Calculated values: mean nearest-neighbour distance, formation energy and density of crystals that contain tin

This table gives calculated mean nearest-neighbour distance, formation energy and density for 12 crystals that contain tin. The calculations used PBEsol and were run in VASP. The chemical formula fixes the mean atomic mass, so this quantity requires no calculation.

```json
[
  {"crystal": "Si5Ge5Sn2", "structure": "Pm", "mean nearest-neighbour distance (Å)": 2.425, "formation energy (eV/atom)": 0.08, "mean atomic mass (u)": 62, "density (g/cm³)": 4.383},
  {"crystal": "Zr2Si2GeSnN8", "structure": "Pm", "mean nearest-neighbour distance (Å)": 1.852, "formation energy (eV/atom)": -0.79, "mean atomic mass (u)": 39, "density (g/cm³)": 4.683},
  {"crystal": "Sn2SeS3", "structure": "R-3m", "mean nearest-neighbour distance (Å)": 2.598, "formation energy (eV/atom)": -0.42, "mean atomic mass (u)": 69, "density (g/cm³)": 4.768},
  {"crystal": "Sn4As3", "structure": "R-3m", "mean nearest-neighbour distance (Å)": 2.802, "formation energy (eV/atom)": -0.10, "mean atomic mass (u)": 100, "density (g/cm³)": 6.728},
  {"crystal": "Nb6AlSn", "structure": "Pm-3", "mean nearest-neighbour distance (Å)": 2.613, "formation energy (eV/atom)": -0.20, "mean atomic mass (u)": 88, "density (g/cm³)": 8.308},
  {"crystal": "BaPtSn", "structure": "P2_13", "mean nearest-neighbour distance (Å)": 2.812, "formation energy (eV/atom)": -0.85, "mean atomic mass (u)": 150, "density (g/cm³)": 8.448},
  {"crystal": "Ag3Sn4", "structure": "Amm2", "mean nearest-neighbour distance (Å)": 2.948, "formation energy (eV/atom)": 0.03, "mean atomic mass (u)": 114, "density (g/cm³)": 8.529},
  {"crystal": "InCuAu2Sn4", "structure": "P2/m", "mean nearest-neighbour distance (Å)": 2.698, "formation energy (eV/atom)": -0.10, "mean atomic mass (u)": 131, "density (g/cm³)": 9.506},
  {"crystal": "Ni2CuSn", "structure": "R3m", "mean nearest-neighbour distance (Å)": 2.545, "formation energy (eV/atom)": -0.14, "mean atomic mass (u)": 75, "density (g/cm³)": 9.673},
  {"crystal": "CuAg2Sn", "structure": "Pmm2", "mean nearest-neighbour distance (Å)": 2.820, "formation energy (eV/atom)": 0.01, "mean atomic mass (u)": 99, "density (g/cm³)": 9.826},
  {"crystal": "In3Au2Sn", "structure": "R3m", "mean nearest-neighbour distance (Å)": 2.832, "formation energy (eV/atom)": -0.23, "mean atomic mass (u)": 143, "density (g/cm³)": 10.022},
  {"crystal": "AuSn", "structure": "P4/mmm", "mean nearest-neighbour distance (Å)": 3.017, "formation energy (eV/atom)": -0.06, "mean atomic mass (u)": 158, "density (g/cm³)": 12.399}
]
```

A larger mean nearest-neighbour distance tends to go with a higher mean atomic mass, although the relation is not strict. Compared with BaPtSn, Ag3Sn4 has a larger mean nearest-neighbour distance (2.948 Å versus 2.812 Å) but a lower mean atomic mass (114 u versus 150 u), contrary to the general pattern.